# Survey of elastic constant C33 and shear modulus in crystals of space group R-3m

Here are 11 crystals of space group R-3m with their elastic constant C33 and shear modulus. Every value was computed with SevenNet-l3i5, and the runs were done in SevenNet.

```
crystal      C33 (GPa)  shear modulus (GPa)
ScNbC2          397.58                  149
Zr2HfTi2N5      390.31                  124
Zr3Hf2O10       322.26                   99
Zr2Hf2TiO10     319.71                   93
Mg2ScGa3O8      274.85                   66
Mn3Ni3Ge2       270.94                   36
CoIrSi4         252.94                   18
Sc3AlCu2O8      209.67                   43
LiDy4Cd2Fe       76.21                   11
Rb2Pb3Bi         38.73                    7
Na2HCl           29.10                   12
```

- At the top of the range, the elastic constant C33 of ScNbC2 is highest, at 397.58 GPa. At the bottom sits Na2HCl, with 29.10 GPa.
- The elastic constant C33 and the shear modulus follow each other fairly well. A higher elastic constant C33 usually means a higher shear modulus.
- An exception to this trend shows up with Mn3Ni3Ge2 and Sc3AlCu2O8. Although Mn3Ni3Ge2 has the higher elastic constant C33 of the two (270.94 GPa against 209.67 GPa), its shear modulus is lower, at 36 GPa against 43 GPa.
- Averaged over the 3 crystals that contain zirconium, the elastic constant C33 is 344.09 GPa. For the others it is 193.75 GPa.